### Mean nearest-neighbour distance and formation energy computed for crystals of space group P-3m1 that contain silicon

The following table gives calculated values of mean nearest-neighbour distance and formation energy for 15 crystals of space group P-3m1 that contain silicon. All calculations used PBE and were run in CP2K 2026.2.

```
crystal       mean nearest-neighbour distance (Å)  formation energy (eV/atom)
Hf2TiSi3                                     2.61                     −0.5960
Co2PdSi6                                     2.31                     −0.3120
CoRu2Si6                                     2.37                     −0.2705
Co2NiSi6                                     2.30                     −0.3861
TiSiO4                                       1.70                     −2.7892
Ni2RuSi6                                     2.37                     −0.3025
CoIr2Si6                                     2.38                     −0.3932
Ni2PtSi6                                     2.37                     −0.3206
SiCO4                                        1.47                     −1.2714
Rb2PtSi2                                     2.73                     −0.0231
AlCo2Si2                                     2.29                     −0.4796
HfSiO4                                       1.74                     −2.9034
Pt2Si3                                       2.50                     −0.3232
ZrSiO4                                       1.76                     −2.7889
BaSr2MgSi2O8                                 1.87                     −2.9580
```

Crystals with a larger mean nearest-neighbour distance tend to have a higher formation energy as well. The trend does not hold for every pair. Hf2TiSi3 has the larger mean nearest-neighbour distance (2.61 Å against 2.31 Å), yet its formation energy is lower than that of Co2PdSi6 (−0.5960 eV/atom against −0.3120 eV/atom).

Likewise, BaSr2MgSi2O8 has a larger mean nearest-neighbour distance than SiCO4, 1.87 Å against 1.47 Å, while the formation energy of BaSr2MgSi2O8 is lower than that of SiCO4, −2.9580 eV/atom against −1.2714 eV/atom. Reading down the mean nearest-neighbour distance column, the largest value is that of Rb2PtSi2, 2.73 Å, and the smallest value is that of SiCO4, 1.47 Å.